**Computed band gap and estimated Vickers hardness of crystals of space group Amm2**

This table covers 7 crystals of space group Amm2. The band gap and estimated Vickers hardness shown for each were calculated with GFN1-xTB, with tblite as the code.

```
crystal   band gap (eV)  estimated Vickers hardness (GPa)
SiGe7               0.0                                 4
Si5Ge2Sn            0.0                                 5
Si7Sn               0.0                                 6
B4SbP3              1.0                                17
B8SbAsP6            1.7                                19
B4AsP3              1.8                                20
B4PN3               0.3                                35
```

- On the whole, the estimated Vickers hardness goes up with the band gap: where the band gap is larger, the estimated Vickers hardness is mostly higher too.
- For B8SbAsP6 against B4PN3 it works the other way: the larger band gap belongs to B8SbAsP6 (1.7 eV against 0.3 eV), but the estimated Vickers hardness of B8SbAsP6 is lower (19 GPa against 35 GPa).
- The mean band gap is 1.2 eV for the group of 4 crystals that contain boron, against 0.0 eV outside that group.